We calculated the shear modulus, Poisson's ratio, Debye temperature and density of 11 crystals of space group Cm with Stillinger-Weber in LAMMPS. The results are collected in the table.

```
crystal	shear modulus (GPa)	Poisson's ratio	elastic Debye temperature (K)	density (g/cm³)
Zn2Cd9HgS12	37.9	0.253	316.3	5.0
Zn4Cd2Te3S3	30.3	0.313	272.1	5.2
Cd3HgTeSe2S	26.4	0.284	223.6	6.2
CdHgS2	32.2	0.286	257.5	6.3
ZnCd3HgTe5	18.8	0.315	180.1	6.3
ZnHgSe2	22.4	0.330	204.1	7.0
ZnHg3Se4	21.1	0.332	185.5	7.6
ZnHg5Te3Se3	17.6	0.341	161.8	7.8
Hg4SeS3	22.7	0.341	192.3	7.9
Hg4Te3Se	15.2	0.346	143.8	8.1
Hg4TeSe3	17.2	0.342	156.7	8.2
```

In this set, Hg4Te3Se has the lowest Debye temperature, 143.8 K, and Zn2Cd9HgS12 the highest, 316.3 K. The shear modulus and the Debye temperature tend to rise together: a higher shear modulus usually comes with a higher Debye temperature. The tendency fails for CdHgS2 and Zn4Cd2Te3S3. Although CdHgS2 has the higher shear modulus, 32.2 GPa against 30.3 GPa, its Debye temperature of 257.5 K is lower than the 272.1 K of Zn4Cd2Te3S3.